The following density and volume per atom of 13 crystals of four elements were calculated with VASP 6.6.1 at the PBEsol level.

```
crystal       structure  density (g/cm³)  volume per atom (Å³)
Co4NiCu2Ir         P2/m           11.334                11.240
TiTa2SiC2         P-3m1           10.248                12.474
Co2Pd2IrSi5        P4mm            8.938                12.324
ZrCrCN             P3m1            6.585                10.669
Zn3TlAs2P         P-6m2            6.521                21.148
La2Al2GaAs         Imm2            5.728                23.018
AlIn4Sb3As2          Cm            5.392                30.837
GaCuSi2O6            R3            5.302                 8.940
Ba2Li3LaO7         Pmmm            5.151                13.549
KCu2BN2          I4/mmm            4.867                11.658
Sr2MgPdO4        P4/mmm            4.441                17.293
BeSiCO       I2_12_12_1            2.970                 9.101
NaLiCrO4           Cmcm            2.777                12.466
```

Knowing the density of a crystal here says little about its volume per atom. The mean atomic mass in u over the volume per atom in Å³ gives the density up to a factor. That factor is 1.6605 for g/cm³. AlIn4Sb3As2 has the largest volume per atom in the table (30.837 Å³), and GaCuSi2O6 has the smallest volume per atom (8.940 Å³).

Whether all of these crystals can be made is beyond what such calculations show. A few exist only as computed structures.